Calculations with WC in SIESTA 5.4.2 gave effective electron mass and volume per atom for 13 crystals that contain carbon, as tabulated below. Mean atomic mass is taken from the formula and is not an output of the calculations.

```
crystal	structure	electron mass (mₑ)	mean atomic mass (u)	volume per atom (Å³)
SnC	P6_3mc	0.08	65	16.36
Mg2Ag2CS	P4mm	0.11	51	17.63
ZrSiC2	P6_3mc	0.46	36	13.31
ZrSiC2	P3m1	0.24	36	13.37
Na2PdC2	P-3m1	0.22	35	18.12
ZrSi5C6	P3m1	0.72	25	11.39
ZnCO3	R-3c	0.70	25	9.30
TiSiC2	P6_3mc	0.67	25	11.77
Na2Mg2CS	P4mm	0.16	23	18.36
SiC	zinc blende	0.29	20	10.52
Li2Mg2CS	P4mm	0.19	18	16.11
MgCO3	R-3c	1.20	17	9.39
NaCO2	P2_1/c	3.01	17	11.88
```

At the top of the effective electron mass range is NaCO2 with 3.01 mₑ. At the bottom is SnC with 0.08 mₑ. Crystals with a larger volume per atom mostly have a smaller effective electron mass. Compare NaCO2 and ZnCO3: NaCO2 has the larger volume per atom (11.88 Å³, 9.30 Å³), yet its effective electron mass of 3.01 mₑ is larger than that of ZnCO3, 0.70 mₑ. TiSiC2 (volume per atom 11.77 Å³, effective electron mass 0.67 mₑ) and NaCO2 (volume per atom 11.88 Å³, effective electron mass 3.01 mₑ) match closely in volume per atom but not in effective electron mass. Averaged over the 3 crystals that contain oxygen, effective electron mass is 1.64 mₑ. Over the other crystals it is 0.31 mₑ.

These calculations do not show whether all of these crystals can be made. Some exist only on paper.